## Results for crystals that contain titanium: minimum direct gaps

Using SIESTA 5.4.2 with PBE+U, we computed minimum direct gaps for 15 crystals that contain titanium. The values follow. Relaxation of the structures was done earlier with PBE. Unlike the other columns, the mean atomic mass follows from the formula alone.

| crystal | mean atomic mass (u) | minimum direct gap (eV) |
|---|---|---|
| TiSiN2O (P2_1) | 23.99 | 2.59 |
| TiO2 (P4_2/mnm) | 26.62 | 2.15 |
| Mg2TiSnO6 (P4/mmm) | 31.12 | 2.00 |
| ZrTiPb2O6 (R3m) | 64.95 | 2.90 |
| BaSrTi2O6 (Pm) | 41.67 | 2.83 |
| BaSrTi2O6 (Fm-3m) | 41.67 | 2.12 |
| HfTiO4 (C2/m) | 48.39 | 3.65 |
| Zr2TiSnO8 (I-42m) | 39.75 | 2.28 |
| Zr3TiS8 (Amm2) | 48.17 | 0.75 |
| SrTi2SnO6 (I-42m) | 39.81 | 1.72 |
| Sr2ZrTiO6 (I4/m) | 41.03 | 2.84 |
| La2TiSnO6 (R-3) | 54.04 | 1.58 |
| TiO2 (Pbcn) | 26.62 | 2.91 |
| Zr3TiSe8 (Amm2) | 79.44 | 0.94 |
| ZrTiO4 (Pmn2_1) | 33.85 | 3.52 |

The largest minimum direct gap belongs to HfTiO4 (3.65 eV), the smallest to Zr3TiS8 (0.75 eV). Sorting by the mean atomic mass gives no clear trend in the minimum direct gap. With almost equal mean atomic masses of 48.39 u and 48.17 u, HfTiO4 and Zr3TiS8 still differ clearly in minimum direct gap: 3.65 eV against 0.75 eV.

Whether every one of these crystals can be made is not shown by such calculations. Some exist only on paper.